The table below lists the elastic constant C12, Poisson's ratio, lattice parameter a and band gap of 19 crystals with the fluorite structure, calculated with PBEsol in Quantum ESPRESSO 7.5.

<table>
<tr><th>crystal</th><th>C12 (GPa)</th><th>Poisson's ratio</th><th>a (Å)</th><th>band gap (eV)</th></tr>
<tr><td>SrI2</td><td>10.74</td><td>0.350</td><td>7.898</td><td>3.0</td></tr>
<tr><td>CaBr2</td><td>12.98</td><td>0.365</td><td>7.038</td><td>3.7</td></tr>
<tr><td>CaCl2</td><td>17.69</td><td>0.346</td><td>6.624</td><td>4.7</td></tr>
<tr><td>BaBr2</td><td>17.95</td><td>0.337</td><td>7.612</td><td>4.6</td></tr>
<tr><td>BaH2</td><td>20.56</td><td>0.257</td><td>6.252</td><td>1.0</td></tr>
<tr><td>SrH2</td><td>20.86</td><td>0.224</td><td>5.794</td><td>0.5</td></tr>
<tr><td>PbCl2</td><td>28.06</td><td>0.366</td><td>6.920</td><td>3.2</td></tr>
<tr><td>SiPb2</td><td>38.65</td><td>0.436</td><td>6.980</td><td>0.0</td></tr>
<tr><td>GePb2</td><td>39.87</td><td>0.434</td><td>7.083</td><td>0.0</td></tr>
<tr><td>SrF2</td><td>46.47</td><td>0.294</td><td>5.757</td><td>6.9</td></tr>
<tr><td>CaF2</td><td>47.05</td><td>0.291</td><td>5.418</td><td>7.2</td></tr>
<tr><td>PbF2</td><td>58.53</td><td>0.357</td><td>5.897</td><td>4.3</td></tr>
<tr><td>TiAl2</td><td>69.36</td><td>0.449</td><td>6.146</td><td>0.0</td></tr>
<tr><td>IrSn2</td><td>102.70</td><td>0.370</td><td>6.341</td><td>0.0</td></tr>
<tr><td>ZrO2</td><td>106.65</td><td>0.310</td><td>5.064</td><td>3.3</td></tr>
<tr><td>PdGe2</td><td>110.61</td><td>0.465</td><td>5.981</td><td>0.0</td></tr>
<tr><td>VH2</td><td>129.98</td><td>0.282</td><td>4.164</td><td>0.0</td></tr>
<tr><td>NiCu2</td><td>135.88</td><td>0.475</td><td>5.384</td><td>0.0</td></tr>
<tr><td>NbH2</td><td>145.07</td><td>0.311</td><td>4.515</td><td>0.0</td></tr>
</table>

The highest elastic constant C12 in the table, 145.07 GPa, is found for NbH2. At the other end, SrI2 has the lowest elastic constant C12, 10.74 GPa. There is a general trend for the elastic constant C12 to fall as the lattice parameter a rises, although it does not hold for every crystal. The trend has exceptions. IrSn2 has a larger lattice parameter a than SrH2 (6.341 Å against 5.794 Å), yet its elastic constant C12, 102.70 GPa, is higher than that of SrH2, 20.86 GPa. With almost equal lattice parameter a, 5.418 Å for CaF2 and 5.384 Å for NiCu2, the two crystals still differ clearly in elastic constant C12: 47.05 GPa and 135.88 GPa. The elastic constant C12 falls without a break along CaF2 47.05 GPa, CaCl2 17.69 GPa, CaBr2 12.98 GPa, where one element is replaced by the one below it in the periodic table. Averaged over the 3 crystals that contain calcium, the elastic constant C12 is 25.91 GPa. For the remaining crystals the mean is 67.62 GPa. It is worth remembering that PBEsol usually gives band gaps smaller than those measured.